We calculated the minimum direct gaps of 13 crystals that contain tellurium with r2SCAN, using VASP 6.6.1, and the results are listed below. The mean atomic mass in the table is not a calculated result. It follows directly from the formula.

```json
[
  {"crystal": "Mg4HgTe5", "structure": "I-4", "minimum direct gap (eV)": 2.17, "mean atomic mass (u)": 93.58},
  {"crystal": "Cd6Te2Se3S", "structure": "P3m1", "minimum direct gap (eV)": 0.51, "mean atomic mass (u)": 99.89},
  {"crystal": "Zn4TeSe2S", "structure": "I-42m", "minimum direct gap (eV)": 1.89, "mean atomic mass (u)": 72.39},
  {"crystal": "MgCdHgTe3", "structure": "P3m1", "minimum direct gap (eV)": 0.68, "mean atomic mass (u)": 120.02},
  {"crystal": "RuTe2", "structure": "Pa-3", "minimum direct gap (eV)": 0.50, "mean atomic mass (u)": 118.76},
  {"crystal": "ZnInPTe", "structure": "R3m", "minimum direct gap (eV)": 0.90, "mean atomic mass (u)": 84.69},
  {"crystal": "Sn4TeSe2S5", "structure": "Cm", "minimum direct gap (eV)": 0.36, "mean atomic mass (u)": 76.72},
  {"crystal": "GaIn3Te4", "structure": "I-42m", "minimum direct gap (eV)": 0.17, "mean atomic mass (u)": 115.57},
  {"crystal": "Sr2MgTeO6", "structure": "Fm-3m", "minimum direct gap (eV)": 3.39, "mean atomic mass (u)": 42.31},
  {"crystal": "Zn4TeSe3", "structure": "P3m1", "minimum direct gap (eV)": 1.04, "mean atomic mass (u)": 78.25},
  {"crystal": "WTeO6", "structure": "Cmmm", "minimum direct gap (eV)": 1.70, "mean atomic mass (u)": 50.93},
  {"crystal": "Ga2Te5", "structure": "I4/m", "minimum direct gap (eV)": 1.35, "mean atomic mass (u)": 111.06},
  {"crystal": "Sr2PtTeO6", "structure": "C2/m", "minimum direct gap (eV)": 2.57, "mean atomic mass (u)": 59.39}
]
```

The minimum direct gap ranges from 0.17 eV for GaIn3Te4 up to 3.39 eV for Sr2MgTeO6. On the whole, a larger minimum direct gap goes with a lower mean atomic mass in this table. Expect some exceptions. Compare Ga2Te5 with Sn4TeSe2S5: Ga2Te5 has a larger minimum direct gap (1.35 eV versus 0.36 eV), and still its mean atomic mass of 111.06 u is higher than the 76.72 u of Sn4TeSe2S5. The 3 crystals that contain oxygen have a mean minimum direct gap of 2.55 eV. For the others the mean is 0.96 eV.